### Selenium-doped crystals: calculated density of states near the Fermi level, change in volume per atom, distance to the site's neighbours and substitution energy

Listed below are 10 selenium-doped crystals together with their density of states near the Fermi level, change in volume per atom, distance to the site's neighbours and substitution energy. These quantities were computed at the r2SCAN level, and the unnamed code was used for all calculations.

```
crystal    crystal structure                      defect  DOS within 0.4 eV of the Fermi level (states/eV per atom)  change in volume (%)  mean distance to neighbours (Å)  substitution energy (eV)
Ti6CN5                  C2/m  Se-doped, cell of 24 atoms                                                       0.40                   6.5                           2.3917                       5.0
BaN2                    C2/c  Se-doped, cell of 24 atoms                                                       0.52                   5.2                           1.8249                       0.5
VRuN                   I-4m2  Se-doped, cell of 30 atoms                                                       0.73                   4.9                           2.3891                       2.8
Zr2CN                   R-3m  Se-doped, cell of 28 atoms                                                       0.26                   4.5                           2.5561                       3.4
Hf3TiC2N2               P4mm  Se-doped, cell of 32 atoms                                                       0.19                   4.0                           2.5131                       2.8
Ta2F                    Fmmm  Se-doped, cell of 36 atoms                                                       0.63                   1.8                           2.3928                       2.6
CuAsS                   Pnma  Se-doped, cell of 24 atoms                                                       0.08                   1.3                           2.4038                       0.3
Th3YP8                    Pm  Se-doped, cell of 24 atoms                                                       0.23                   1.1                           3.0403                      -1.8
Zr2S               CdI2 type  Se-doped, cell of 27 atoms                                                       0.43                   1.0                           2.6591                       1.0
In2SbP                   R3m  Se-doped, cell of 28 atoms                                                       0.14                  -0.3                           2.7572                      -0.5
```

In most cases, the change in volume per atom is larger where the substitution energy is higher. A deviation is observed for Se-doped Hf3TiC2N2 compared with Se-doped BaN2. Its substitution energy is higher (2.8 eV against 0.5 eV), but its change in volume per atom (4.0 %) is smaller than that of Se-doped BaN2 (5.2 %).

Of all entries, Se-doped Ti6CN5 shows the highest substitution energy (5.0 eV) and Se-doped Th3YP8 the lowest (-1.8 eV). For the 3 crystals that contain carbon, the substitution energy averages 3.7 eV, against 0.7 eV for all other entries. Only neutral defects are treated here. Their energies are referenced to the pure elements, with which atoms are exchanged.